## Mean nearest-neighbour distance, layer spacing and interlayer binding energy in a set of sheets that contain bismuth

This table holds calculated mean nearest-neighbour distance, layer spacing and interlayer binding energy for 7 sheets that contain bismuth. The method was PET-MAD-S 1.6+D3(BJ), run in UPET.

<table>
<tr><th>crystal</th><th>form</th><th>mean nearest-neighbour distance (Å)</th><th>layer spacing (Å)</th><th>binding energy of the two layers (J/m²)</th></tr>
<tr><td>BiSbTe3</td><td>turned 180°, Te over Te</td><td>3.05</td><td>11.56</td><td>0.1777</td></tr>
<tr><td>Bi2Te2Se</td><td>parallel, Te over Te</td><td>3.05</td><td>11.24</td><td>0.1837</td></tr>
<tr><td>Bi2Te2S</td><td>turned 180°, Te over Te</td><td>3.01</td><td>11.09</td><td>0.1847</td></tr>
<tr><td>BiSbTe2Se</td><td>parallel, Te over Te</td><td>3.01</td><td>11.19</td><td>0.1905</td></tr>
<tr><td>BiSbTeSe2</td><td>turned 180°, Se over Te</td><td>2.89</td><td>9.96</td><td>0.3349</td></tr>
<tr><td>Bi2S3</td><td>turned 180°, S over Bi</td><td>2.77</td><td>9.32</td><td>0.3222</td></tr>
<tr><td>BiSbS3</td><td>turned 180°, S over Bi</td><td>2.73</td><td>9.25</td><td>0.3365</td></tr>
</table>

Compare the mean nearest-neighbour distance with the layer spacing. In most cases the crystal whose mean nearest-neighbour distance is larger also has the larger layer spacing.